We calculated the band gap, density and volume per atom of 8 crystals of space group C2/m. The method was r2SCAN+SOC, and the program was the unnamed code. The results fill the table below.

```
crystal   band gap (eV)  density (g/cm³)  volume per atom (Å³)
Na7Ag2P3           0.61             1.77                36.674
ZrIn2F6            2.92             4.15                19.344
MoP2               0.00             5.97                14.643
SrTaNO2            1.39             7.93                13.178
Na2Ag7P3           0.93             4.21                29.378
Si4Sn              0.45             3.39                22.656
Ta2O5              3.67             5.99                17.497
Si4Ge              0.72             2.98                20.619
```

Sort the crystals by density, and the volume per atom mostly falls as you go. Na2Ag7P3 and Si4Ge go against the trend. The density is 4.21 g/cm³ for Na2Ag7P3 and 2.98 g/cm³ for Si4Ge. But the volume per atom is 29.378 Å³ for Na2Ag7P3 and 20.619 Å³ for Si4Ge, so it is larger for Na2Ag7P3. Heavier atoms explain the result. At 74.50 u on average, the atoms of Na2Ag7P3 outweigh those of Si4Ge, at 36.99 u. This outweighs the larger volume per atom of Na2Ag7P3 and makes it the denser crystal. The 3 crystals that contain phosphorus have a mean volume per atom of 26.898 Å³. The others average 18.659 Å³.